For 7 films with (010) faces that contain oxygen we computed the minimum direct gap and surface energy at the r2SCAN level in VASP. The results are given in the following table.

<table>
<tr><th>crystal</th><th>crystal structure</th><th>film</th><th>minimum direct gap (eV)</th><th>surface energy (J/m²)</th></tr>
<tr><td>MgZnO2(010)</td><td>Pmc2_1</td><td>11.2 Å</td><td>2.195</td><td>1.444</td></tr>
<tr><td>GeSnO4(010)</td><td>Cmmm</td><td>10.0 Å</td><td>1.547</td><td>1.384</td></tr>
<tr><td>Sr2PdO3(010)</td><td>Immm</td><td>4.0 Å</td><td>0.952</td><td>1.095</td></tr>
<tr><td>TiSiO4(010)</td><td>Cmmm</td><td>6.3 Å</td><td>1.847</td><td>0.959</td></tr>
<tr><td>Cd2Ag3BiO6(010)</td><td>C2/m</td><td>10.1 Å</td><td>0.190</td><td>0.630</td></tr>
<tr><td>V2CdO6(010)</td><td>C2/m</td><td>5.4 Å</td><td>3.013</td><td>0.482</td></tr>
<tr><td>KTlO(010)</td><td>C2/m</td><td>7.2 Å</td><td>1.720</td><td>0.315</td></tr>
</table>

The surface energy does not follow the minimum direct gap in any obvious way here.